Below are 9 crystals of space group P-43m. For each one the table gives the volume per atom, band gap and density, as calculated with LDA in GPAW 26.7.0.

```
crystal     volume per atom (Å³)  band gap (eV)  density (g/cm³)
Na2Ca3Te4                   38.6            2.8             3.23
Be4SeS3                     14.5            2.4             3.02
GeC7                         7.0            2.3             4.67
NbAg3S4                     24.8            1.6             4.56
AlB3P4                      13.4            0.8             2.83
LuY3Pt4Sb4                  22.4            0.4            10.57
TaCu3Se4                    20.6            0.3             6.94
Pt4Si3Ge5                   16.9            0.0            10.06
Ge3Sn5                      29.1            0.0             5.79
```

A larger band gap mostly comes with a lower density in this table, though not in every case. Counterexample: LuY3Pt4Sb4, band gap 0.4 eV, density 10.57 g/cm³, against Ge3Sn5, band gap 0.0 eV, density 5.79 g/cm³. The band gap is larger for LuY3Pt4Sb4, the density higher.